Below are 11 point defects in crystals that contain germanium with their change in volume per atom and distance to the site's neighbours. Every value comes from an r2SCAN calculation in GPAW 26.7.0.

\begin{tabular}{lrrrr}
\hline
crystal & crystal structure & defect & change in volume (\%) & mean distance to neighbours (Å) \\
\hline
Si2GeC & P-4m2 & 25\% Al & 1.52 & 2.06 \\
Si7Ge & Cm & 14.3\% Mg & 7.45 & 2.67 \\
NbMoGe4 & Pmc2\_1 & 12.5\% Sn & 3.42 & 2.92 \\
Ge3Sn & P-6m2 & 25\% Bi & 2.92 & 2.85 \\
SiGe3 & P3m1 & 12.5\% P & 0.16 & 2.43 \\
Zr3GeO8 & I-42m & Ta-doped, cell of 24 atoms & -0.42 & 1.97 \\
Zr5Ge3 & P6\_3/mcm & 16.7\% Sn & 2.51 & 3.02 \\
TiSiGe & Imm2 & 20\% Al & 0.26 & 2.77 \\
Si8GeC7 & Pm & 14.3\% B & 2.47 & 2.01 \\
Ge & P6\_3/mmc & P-doped, cell of 32 atoms & 0.25 & 2.44 \\
Si5Ge2 & Imm2 & C-doped, cell of 28 atoms & -4.79 & 2.01 \\
\hline
\end{tabular}

The distance to the site's neighbours and the change in volume per atom tend to rise together: a larger distance to the site's neighbours usually comes with a larger change in volume per atom. Compare Zr5Ge3 with 16.7% Sn with Si7Ge with 14.3% Mg: a larger distance to the site's neighbours for Zr5Ge3 with 16.7% Sn (3.02 Å against 2.67 Å) comes with a smaller change in volume per atom (2.51 % against 7.45 %). Si7Ge with 14.3% Mg has the largest change in volume per atom in the table, 7.45 %, and C-doped Si5Ge2 has the smallest, at -4.79 %.